**Films that contain oxygen: electron affinity and ionisation energy**

The table collects LDA results from SIESTA 5.4.2 for the electron affinity and ionisation energy of 8 films that contain oxygen.

| crystal | crystal structure | film | electron affinity (eV) | ionisation energy (eV) |
|---|---|---|---|---|
| Bi2SeO2(101) | I4/mmm | 7.4 Å | 3.328 | 4.88 |
| Ag2O(111) | Pn-3m | 10.7 Å | 4.817 | 5.27 |
| Ge5Se4O6(0001) | – | 10 Å, Se at the surface | 5.545 | 5.59 |
| MgZnO2(010) | Cm | 6.5 Å | 3.535 | 5.81 |
| Ga2O3(100) | C2/m | 11.9 Å | 5.093 | 7.36 |
| LiBiO3(11-20) | R-3c | 10.8 Å | 7.482 | 7.52 |
| SnO2(100) | I4_1/amd | 4.0 Å | 5.935 | 7.53 |
| SnSiO4(100) | P-42_1m | 6.7 Å | 6.021 | 7.88 |

LiBiO3(11-20) has the largest electron affinity in the table (7.482 eV), and Bi2SeO2(101) has the smallest electron affinity (3.328 eV). The ionisation energy and the electron affinity follow a common tendency, with a higher ionisation energy generally going with a larger electron affinity. The tendency does not hold for MgZnO2(010) and Ag2O(111). With an ionisation energy of 5.81 eV, MgZnO2(010) exceeds Ag2O(111) (5.27 eV) in this respect, but its electron affinity of 3.535 eV is smaller than that of Ag2O(111), which is 4.817 eV.